We report distance to the site's neighbours, substitution energy, change in volume per atom and gap between filled and empty levels of 9 phosphorus-doped crystals that contain arsenic, all computed with PBE using VASP 6.6.1.

```
crystal      crystal structure                                                            defect  mean distance to neighbours (Å)  substitution energy (eV)  change in volume (%)  gap between filled and empty levels (eV)
In4AsN3                  P-43m                                         P-doped, cell of 32 atoms                            2.568                      -0.8                   3.0                                       0.0
AlAs               zinc blende                                         P-doped, cell of 32 atoms                            2.408                      -0.2                  -0.8                                       1.5
RuSbAs                  Pmn2_1  P-doped, −1% biaxial strain in the (010) plane, cell of 24 atoms                            2.456                      -0.2                  -0.4                                       0.1
Al5GaAs6                  Pmm2                                         P-doped, cell of 24 atoms                            2.410                      -0.2                  -1.0                                       1.5
Al3SbAs2                  P3m1                                         P-doped, cell of 24 atoms                            2.447                      -0.1                  -1.0                                       0.6
Ga3AlAs4                  Amm2                                         P-doped, cell of 32 atoms                            2.414                      -0.1                  -0.8                                       0.5
CaMgAsBr                  Pmm2                                         P-doped, cell of 32 atoms                            2.600                      -0.1                  -0.6                                       1.0
Al2Ga2BiAs3                 Pm                                         P-doped, cell of 32 atoms                            2.448                       0.0                  -0.8                                       0.0
InAs               zinc blende                                         P-doped, cell of 32 atoms                            2.605                       0.1                  -0.7                                       0.0
```

Similar distance to the site's neighbours (2.600 Å for P-doped CaMgAsBr, 2.605 Å for P-doped InAs) does not imply similar gap between filled and empty levels here: 1.0 eV against 0.0 eV. A larger distance to the site's neighbours tends to go with a smaller gap between filled and empty levels.

P-doped CaMgAsBr and P-doped Al2Ga2BiAs3 run against this trend. The distance to the site's neighbours of P-doped CaMgAsBr is larger (2.600 Å against 2.448 Å), but its gap between filled and empty levels is larger (1.0 eV against 0.0 eV). A mean gap between filled and empty levels of 0.8 eV holds for the 5 crystals that contain aluminium, compared with 0.3 eV for the others.

Only neutral defects are considered, with atoms exchanged with the pure elements.